The following table contains calculated mean nearest-neighbour distance, formation energy and density for 8 crystals of three elements. The calculations were done with PET-MAD-S 1.6 in UPET 0.3.1. The column with the mean atomic mass is determined by the formula of each crystal rather than by the calculations.

| crystal | structure | mean nearest-neighbour distance (Å) | mean atomic mass (u) | formation energy (eV/atom) | density (g/cm³) |
|---|---|---|---|---|---|
| Si3Ge4Sn | P3m1 | 2.4358 | 61.69 | 0.065 | 4.414 |
| MgSnP2 | R3m | 2.4878 | 51.24 | −0.343 | 3.364 |
| Al7BP8 | R3m | 2.2925 | 27.97 | −0.593 | 2.388 |
| SrInSn | P6_3/mmc | 3.0676 | 107.05 | −0.631 | 5.631 |
| AlWN2 | R-3m | 2.0390 | 59.71 | −0.771 | 10.908 |
| TiSiN2 | P4/nmm | 1.8801 | 25.99 | −1.052 | 4.893 |
| ZrSi5N8 | Pm | 1.7509 | 24.55 | −1.225 | 3.551 |
| Ti2CN | P4/mmm | 2.1455 | 30.44 | −1.552 | 5.115 |

Crystals with a higher mean atomic mass tend to have a larger mean nearest-neighbour distance as well, although the trend is not without exceptions. For AlWN2 and Al7BP8, the trend is reversed: AlWN2 has the higher mean atomic mass of the two (59.71 u and 27.97 u), but the mean nearest-neighbour distance of AlWN2 (2.0390 Å) is smaller than that of Al7BP8 (2.2925 Å). Of the crystals in the table, SrInSn has the largest mean nearest-neighbour distance (3.0676 Å) and ZrSi5N8 the smallest (1.7509 Å).